## Point defects in crystals that contain nitrogen: defect formation energy, maximum shift of a host atom, maximum gap near the Fermi level and outward shift of the neighbours

This table gathers calculated defect formation energy, maximum shift of a host atom, maximum gap near the Fermi level and outward shift of the neighbours for 16 point defects in crystals that contain nitrogen. The calculations were done in VASP with PBEsol.

```
crystal,crystal structure,defect,defect formation energy (eV),max. shift of a host atom (Å),max. gap near the Fermi level (eV),mean outward shift of neighbours (Å)
Sc5In2N7,C2/m,"In-on-N antisite (site 2 of 4), cell of 28 atoms",9.82,0.3,0.936,0.3
Al3Ga2InN6,P3m1,"In-on-Al antisite (site 1 of 3), cell of 36 atoms",3.09,0.2,0.964,0.2
AlGa2N3,P3m1,"Ga vacancy (site 2 of 4), cell of 47 atoms",7.50,0.2,0.953,0.2
GaInN2,Pmc2_1,"In vacancy, cell of 31 atoms",6.14,0.2,0.230,0.2
Y4AlInN6,P3m1,"N vacancy (site 4 of 6), cell of 35 atoms",3.07,0.2,0.582,0.1
YSc2InN4,P2/m,"In vacancy, cell of 31 atoms",4.85,0.1,0.803,0.1
YSc4N5,R-3m,"N vacancy (site 3 of 3), cell of 29 atoms",3.22,0.1,0.444,0.1
YScGaInN4,P2/m,"Y vacancy, cell of 31 atoms",8.11,0.3,0.480,0.1
B2PN,R3m,"B-on-N antisite, cell of 28 atoms",2.20,0.1,0.309,0.1
Sc3AlN4,Pm-3m,"N vacancy (next to 6 Sc), cell of 31 atoms",3.98,0.1,0.580,0.1
CrH12IN4Cl2,C2/m,"Cl vacancy, cell of 39 atoms",2.92,0.4,0.874,0.0
Sc2AlN3,P-3m1,"Al-on-Sc antisite, cell of 24 atoms",1.87,0.1,0.527,-0.1
Hf3Ti3N4O6,Cm,"Ti-on-Hf antisite (site 2 of 3), cell of 48 atoms",0.87,0.1,1.884,-0.1
AlIn2N3,P3m1,"Al-on-In antisite (site 1 of 2), cell of 24 atoms",-2.94,0.2,0.474,-0.2
AlBN2,R3m,"B-on-Al antisite, cell of 52 atoms",-0.15,0.2,3.061,-0.2
AlIn3PN3,Pm,"P-on-In antisite (site 2 of 3), cell of 32 atoms",-0.89,0.9,0.293,-0.4
```

Of the crystals in the table, the B-on-Al antisite in AlBN2 has the largest maximum gap near the Fermi level, at 3.061 eV, and the In vacancy in GaInN2 has the smallest maximum gap near the Fermi level, at 0.230 eV. For these crystals, the maximum gap near the Fermi level and the outward shift of the neighbours seem to vary independently of each other. Compare the Y vacancy in YScGaInN4 and the Al-on-In antisite in AlIn2N3. Their maximum gaps near the Fermi level are close, at 0.480 eV and 0.474 eV, while the outward shift of the neighbours is 0.1 Å for the Y vacancy in YScGaInN4 and -0.2 Å for the Al-on-In antisite in AlIn2N3. Each defect is neutral, and its energy is computed for atoms exchanged with the pure elements.